# Computed band gap and effective electron mass across crystals of three elements

We calculate band gap and effective electron mass for 12 crystals of three elements with vdW-DF-cx, using SIESTA 5.4.2, and list them below. Structure relaxation precedes these calculations and uses PBEsol.

```
crystal  structure  band gap (eV)  electron mass (mₑ)
BeSnO2       I-42d            0.6                0.47
ZrHf3O8      I-42m            4.4                0.82
InAlN2        P3m1            1.1                0.16
Ge2SnO6         C2            2.7                0.48
Hf3N2O3       Cmcm            3.2                0.87
ZrHfO4       P-4m2            4.2                0.82
CsCdBr3   P6_3/mmc            3.1                0.32
SiGe5N8         Pm            2.5                0.30
Li4GeO4       Cmcm            4.3                0.56
Li4PbO4       Cmcm            1.6                0.47
SnC2O6          C2            2.7                0.70
GaAlSb2      I-42d            0.8                0.05
```

At the top in effective electron mass stands Hf3N2O3 with 0.87 mₑ, at the bottom GaAlSb2 with 0.05 mₑ. Across the table, effective electron masses and band gaps mostly rise together. Exceptions exist, among them BeSnO2 and SiGe5N8. The effective electron mass of BeSnO2 is larger (0.47 mₑ versus 0.30 mₑ), while its band gap is smaller (0.6 eV versus 2.5 eV).